# Overview of change in volume per atom and distance to the site's neighbours in point defects in crystals that contain gallium

For this table we calculated the change in volume per atom and distance to the site's neighbours of 9 point defects in crystals that contain gallium, using r2SCAN as implemented in VASP.

\begin{tabular}{lrrrr}
\hline
crystal & crystal structure & defect & change in volume (\%) & mean distance to neighbours (Å) \\
\hline
GaIn4SbP4 & R3m & Se-doped, cell of 30 atoms & 1.87 & 2.70 \\
Ga3In4AsP6 & Cm & Se-doped, cell of 28 atoms & 1.97 & 2.65 \\
Ga3AgAs2Se2 & P-4m2 & In-doped, cell of 32 atoms & 1.47 & 2.60 \\
Al2GaAsP2 & Imm2 & Mg-doped, cell of 30 atoms & 1.04 & 2.53 \\
GaAlP2 & R3m & Hg-doped, cell of 32 atoms & 1.23 & 2.52 \\
Al2Ga3P4N & R3m & 6.25\% S & 0.30 & 2.41 \\
Ga3InN4 & P3m1 & P-doped, cell of 32 atoms & 3.48 & 2.29 \\
Y2AlGaN4 & P2/m & Ti-doped, cell of 32 atoms & -0.33 & 2.17 \\
Ga2O3 & C2/m & 25\% Sn & 10.14 & 2.04 \\
\hline
\end{tabular}

Among the crystals in the table, Se-doped GaIn4SbP4 has the largest distance to the site's neighbours at 2.70 Å, and Ga2O3 with 25% Sn has the smallest at 2.04 Å. Knowing the distance to the site's neighbours of a crystal here tells you little about its change in volume per atom. Grouping the rows helps here: the crystals that contain phosphorus, 5 in all, have a mean distance to the site's neighbours of 2.56 Å, and the others have a mean of 2.27 Å.